# Calculated shear modulus, maximum zone-centre phonon frequency without LO shift and bulk modulus for a set of crystals that contain carbon

Calculations with MACE 0.3.16 at the MACE-MPA-0 level supply the shear modulus, maximum zone-centre phonon frequency without LO shift and bulk modulus of the 14 crystals that contain carbon assembled in the table.

| crystal | structure | shear modulus (GPa) | max. phonon at Γ, no LO shift (cm⁻¹) | bulk modulus (GPa) |
|---|---|---|---|---|
| BPC2 | P222_1 | 107 | 647 | 164.0 |
| TiTa3VC5 | I4mm | 214 | 694 | 331.3 |
| VCrB7C | Pm | 202 | 837 | 295.1 |
| Ti3CN2 | Immm | 206 | 634 | 285.0 |
| TiTaWC3 | Imm2 | 194 | 638 | 338.5 |
| TaNb3V2C3 | Cm | 84 | 607 | 239.7 |
| Ta5CrC6 | Cmmm | 196 | 642 | 351.7 |
| HfTaAlC | P-6m2 | 97 | 498 | 161.4 |
| ZrWSiC | R3m | 58 | 421 | 128.1 |
| Mn6AlAuC2 | P4/mmm | 86 | 604 | 151.5 |
| TaNbVC3 | I4mm | 191 | 706 | 317.2 |
| ScAl2CNO | R-3m | 118 | 680 | 184.4 |
| Hf2Ti2C3N | R-3m | 184 | 682 | 265.2 |
| Si3CO8 | P1 | 29 | 1174 | 46.3 |

On the whole, the bulk modulus and the shear modulus rise together: where the bulk modulus is higher, the shear modulus is usually higher too. A counterexample is provided by TiTaWC3, whose bulk modulus is higher than that of Ti3CN2 (338.5 GPa against 285.0 GPa) while its shear modulus is lower (194 GPa against 206 GPa). Another case runs against the tendency. Although the bulk modulus of TaNb3V2C3 (239.7 GPa) is higher than that of BPC2 (164.0 GPa), its shear modulus, at 84 GPa, is lower than the 107 GPa found for BPC2.